Using FLEUR MaX-R8.1 with PBE, the band gaps of 10 crystals of space group Fd-3m were calculated, and they are listed in the following table. The crystal structures had been relaxed with PBEsol before these calculations. The mean atomic mass is taken from the formula, so it is not an output of the calculations.

| crystal | mean atomic mass (u) | band gap (eV) |
|---|---|---|
| PbSnS2 | 98 | 0.0 |
| Zr2CN | 52 | 0.0 |
| Sn3N4 | 59 | 0.5 |
| Ge3N4 | 39 | 2.2 |
| Si3N4 | 20 | 3.4 |
| ZnAl | 46 | 0.0 |
| Hf3N4 | 84 | 0.9 |
| TiTaC2 | 63 | 0.0 |
| Ta3Ni2Si | 115 | 0.0 |
| ScGaN2 | 36 | 1.4 |

The mean atomic mass and the band gap tend to move in opposite directions: a higher mean atomic mass usually goes with a smaller band gap. The tendency does not hold for Hf3N4 and ZnAl. Although the mean atomic mass of Hf3N4 is higher (84 u against 46 u), its band gap is larger (0.9 eV against 0.0 eV). For the 6 crystals that contain nitrogen, the mean band gap comes to 1.4 eV. The remaining crystals have a mean of 0.0 eV.